Maximum shift of a host atom, outward shift of the neighbours and defect formation energy for a set of indium vacancies in crystals that contain antimony

Using UPET 0.3.1 with PET-OMat-S, we calculated the maximum shift of a host atom, outward shift of the neighbours and defect formation energy of 11 indium vacancies in crystals that contain antimony. The results are tabulated here.

| crystal | crystal structure | defect | max. shift of a host atom (Å) | mean outward shift of neighbours (Å) | defect formation energy (eV) |
|---|---|---|---|---|---|
| In2SbP | P3m1 | In vacancy (next to 3 P and 1 Sb), cell of 35 atoms | 0.493 | -0.192 | 2.64 |
| In4SbAsP2 | Amm2 | In vacancy (next to 2 As and 2 P), cell of 31 atoms | 0.300 | -0.215 | 3.18 |
| Ga2InSb3 | Cm | In vacancy (site 2 of 2), cell of 23 atoms | 0.460 | -0.317 | 1.90 |
| In4SbAs3 | Cm | In vacancy (site 5 of 6), cell of 31 atoms | 0.573 | -0.363 | 2.50 |
| GaIn2Sb3 | P3m1 | In vacancy (site 2 of 2), cell of 23 atoms | 0.381 | -0.368 | 2.11 |
| Al3InSb2As2 | Pmm2 | In vacancy, cell of 31 atoms | 0.587 | -0.380 | 2.19 |
| Ga2In2SbP3 | Cmm2 | In vacancy, cell of 31 atoms | 0.932 | -0.381 | 2.56 |
| AlGaIn3Sb5 | R3m | In vacancy (site 1 of 3), cell of 39 atoms | 0.488 | -0.411 | 1.85 |
| Ga3In2Sb5 | R3m | In vacancy (site 1 of 2), cell of 29 atoms | 0.454 | -0.419 | 1.81 |
| In2SbAs | P3m1 | In vacancy (next to 1 As and 3 Sb), cell of 35 atoms | 0.530 | -0.468 | 2.11 |
| In3SbP2 | P3m1 | In vacancy (next to 3 P and 1 Sb), +2% biaxial strain in the (0001) plane, cell of 23 atoms | 2.475 | -0.684 | 1.84 |

We find the lowest defect formation energy for the In vacancy in Ga3In2Sb5, 1.81 eV, and the highest for the In vacancy in In4SbAsP2, 3.18 eV. Crystals with a higher defect formation energy tend to have a larger outward shift of the neighbours as well.

This does not hold for the In vacancy in Ga2In2SbP3 and the In vacancy in Ga2InSb3: the In vacancy in Ga2In2SbP3 has the higher defect formation energy (2.56 eV against 1.90 eV), but its outward shift of the neighbours is smaller (-0.381 Å against -0.317 Å). Nearly the same defect formation energy (1.85 eV, 1.84 eV) does not imply similar outward shift of the neighbours, as the In vacancy in AlGaIn3Sb5 (-0.411 Å) and the In vacancy in In3SbP2 (-0.684 Å) show. Among the 4 crystals that contain phosphorus, the mean defect formation energy is 2.56 eV. For all others it is 2.07 eV.

Only neutral defects are treated, and each energy refers to exchange of atoms with the pure elements.